## Results for crystals of space group I4mm: band gap and volume per atom

Here the calculated band gap and volume per atom are shown for 11 crystals of space group I4mm. The values come from vdW-DF-C09 calculations carried out in SIESTA.

| crystal | band gap (eV) | volume per atom (Å³) |
|---|---|---|
| Ca3TaBiO7 | 0.000 | 15.945 |
| VMoS5 | 0.000 | 29.717 |
| VMoO5 | 0.000 | 16.352 |
| VMoSe5 | 0.000 | 35.466 |
| NiCu4Ag2 | 0.000 | 12.728 |
| YSc2Al2N5 | 0.379 | 11.112 |
| GeSnO2 | 0.467 | 15.935 |
| YSc2In2N5 | 0.550 | 12.633 |
| Ag4I2BrCl | 0.988 | 26.663 |
| MgSn3O4 | 1.371 | 17.271 |
| KLi2AuO2 | 2.702 | 14.396 |

If only the 3 crystals that contain molybdenum are considered, the mean band gap is 0.000 eV. The remaining crystals give a mean of 0.807 eV. Knowing the band gap of a crystal in this set says little about its volume per atom.